## Crystals that contain oxygen and their calculated elastic constant C11 and Young's modulus

For 11 crystals that contain oxygen, I computed the elastic constant C11 and Young's modulus with UPET 0.3.1 at the PET-OMat-S level, and the results are collected in the following table. The mean atomic mass follows directly from the formula and does not depend on the calculations.

\begin{tabular}{lrrrr}
\hline
crystal & structure & C11 (GPa) & mean atomic mass (u) & Young's modulus (GPa) \\
\hline
ReO3 & ReO3 type & 591.0 & 58.55 & 308.01 \\
OsO3 & ReO3 type & 563.0 & 59.56 & 306.32 \\
HfVO4 & R-3m & 397.6 & 48.90 & 290.43 \\
TiO2 & P4\_2/mnm & 260.4 & 26.62 & 279.75 \\
CrCuSn2O6 & R3 & 279.9 & 44.90 & 180.01 \\
Ru2SnPbO6 & P4/mmm & 222.6 & 62.40 & 131.65 \\
Gd2O3 & P-4m2 & 171.6 & 72.50 & 113.18 \\
MgMnO2 & P3m1 & 159.1 & 27.81 & 98.36 \\
SiO2 & P3\_121 & 88.8 & 20.03 & 93.74 \\
Sr3VMnO8 & R3m & 107.1 & 38.21 & 81.87 \\
MgZrCu2O4 & P-6m2 & 149.8 & 38.33 & 53.54 \\
\hline
\end{tabular}

Where one crystal has a higher Young's modulus than another, its elastic constant C11 is in most cases higher too. SiO2 does not fit this tendency: its Young's modulus is higher than that of MgZrCu2O4 (93.74 GPa against 53.54 GPa), yet its elastic constant C11 is lower (88.8 GPa against 149.8 GPa). Among these crystals, the Young's modulus reaches its maximum of 308.01 GPa for ReO3 and its minimum of 53.54 GPa for MgZrCu2O4.